## Minimum direct gaps of crystals that contain lead

Using Elk 10.4.9 at the AM05 level, we have calculated the minimum direct gaps of 6 crystals that contain lead, and the table below sets them side by side. The geometries entering these calculations come from a prior relaxation with r2SCAN. We should add that the mean atomic mass does not come from the calculations, since it is fixed by the chemical formula alone.

```
crystal,structure,mean atomic mass (u),minimum direct gap (eV)
PbTe,rock salt,167,0.8
PbSe,rock salt,143,0.4
PbS,rock salt,120,0.4
CdPbSeS,Pmm2,108,1.4
TiSnPb2O6,Fm-3m,68,2.6
TiPbSO2,P4/mmm,64,0.2
```

Comparing the minimum direct gap with the mean atomic mass, we find no clear pattern connecting the two for these crystals.